## Crystals of three elements: density and c/a ratio

The table lists the density and c/a ratio of 12 crystals of three elements. All values were calculated with PBEsol in the unnamed code.

\begin{tabular}{lrrr}
\hline
crystal & structure & density (g/cm³) & c/a \\
\hline
NiMoP & P-62m & 8.6 & 0.64 \\
Mo6PbS8 & R-3 & 6.3 & 1.26 \\
CdTiO3 & R-3 & 5.9 & 2.83 \\
LaPtSi & I4\_1md & 9.3 & 3.42 \\
LaWN3 & R-3c & 9.7 & 2.42 \\
FeAgSe2 & R-3m & 7.7 & 6.40 \\
TiGeO3 & R-3 & 4.0 & 3.97 \\
Nb2CS & P6\_3/mmc & 7.1 & 3.54 \\
Ti2InB2 & P-6m2 & 6.1 & 2.56 \\
NiAgO2 & P6\_3/mmc & 7.4 & 4.20 \\
ZnSnO3 & R3c & 6.8 & 2.65 \\
LiNbO3 & R3c & 4.7 & 2.69 \\
\hline
\end{tabular}

The data give no sign of a systematic connection between density and c/a ratio. Of all crystals listed, FeAgSe2 has the largest c/a ratio (6.40). NiMoP has the smallest c/a ratio (0.64).